# Calculated density, density of states near the Fermi level and mean nearest-neighbour distance of crystals of three elements

Using PBE+D3(BJ) in VASP, we obtain the density, density of states near the Fermi level and mean nearest-neighbour distance of 9 crystals of three elements. The table below lists the results.

| crystal | density (g/cm³) | DOS within 0.2 eV of the Fermi level (states/eV per atom) | mean nearest-neighbour distance (Å) |
|---|---|---|---|
| HfPt2Te6 (C2/m) | 9.338 | 0.313 | 2.7337 |
| Fe4Te3Se (P4mm) | 7.265 | 0.665 | 2.4914 |
| ZrSnTe4 (P3m1) | 6.585 | 0.413 | 2.9210 |
| LaSbTe4 (P-6m2) | 6.311 | 0.627 | 3.1298 |
| Ga5Te3S2 (I4/mmm) | 5.923 | 0.351 | 2.6518 |
| Be2BiBr (P3m1) | 5.604 | 0.172 | 2.4269 |
| La2PI2 (P-3m1) | 5.459 | 0.363 | 3.0718 |
| ZnSe3N (C2/m) | 5.391 | 0.243 | 2.0272 |
| Ga2SbP (R3m) | 4.981 | 0.042 | 2.4359 |

The density of states near the Fermi level is highest for Fe4Te3Se, at 0.665 states/eV per atom, and lowest for Ga2SbP, at 0.042 states/eV per atom. On the whole, the density of states near the Fermi level rises with the mean nearest-neighbour distance, with some exceptions. The tendency does not hold for La2PI2 and Fe4Te3Se. With 3.0718 Å against 2.4914 Å, La2PI2 has the larger mean nearest-neighbour distance, yet its density of states near the Fermi level is lower: 0.363 states/eV per atom against 0.665 states/eV per atom. Ga2SbP and ZnSe3N form a further exception: Ga2SbP has the larger mean nearest-neighbour distance (2.4359 Å against 2.0272 Å), yet its density of states near the Fermi level of 0.042 states/eV per atom is lower than the 0.243 states/eV per atom of ZnSe3N.